# Calculated values of densities of states near the Fermi level for crystals that contain sulfur

For 11 crystals that contain sulfur I calculated the densities of states near the Fermi level with PBE+D3(BJ), running the calculations in VASP 6.6.1. The results are in the table that follows. The mean atomic mass is given by the formula and does not depend on the calculations. I should add that such calculations leave open whether each of these crystals can be made. Some of them exist only on paper.

```
crystal	DOS within 0.2 eV of the Fermi level (states/eV per atom)	mean atomic mass (u)
TiS2 (P6_3mc)	0.180	37
NbMoS4 (Cm)	0.485	53
NbSbS4 (P3m1)	0.614	57
TaMoS4 (R3m)	0.380	68
TaSn2S6 (P-3m1)	0.230	68
VSnSe3S (Cm)	0.479	73
TiPtSe2S2 (P-3m1)	0.231	78
Sc4Te4SeS (C2/m)	0.163	80
Zr3TeSe4S (P3m1)	0.165	83
NbWTe2S2 (P-6m2)	0.663	99
PtMoTe2S2 (P-6m2)	0.558	102
```

- The density of states near the Fermi level ranges from 0.163 states/eV per atom for Sc4Te4SeS to 0.663 states/eV per atom for NbWTe2S2.
- As far as this table goes, the mean atomic mass does not follow the density of states near the Fermi level in any recognisable way.
- Averaged over the 3 crystals that contain niobium, the density of states near the Fermi level is 0.587 states/eV per atom, compared with 0.298 states/eV per atom for the remaining crystals.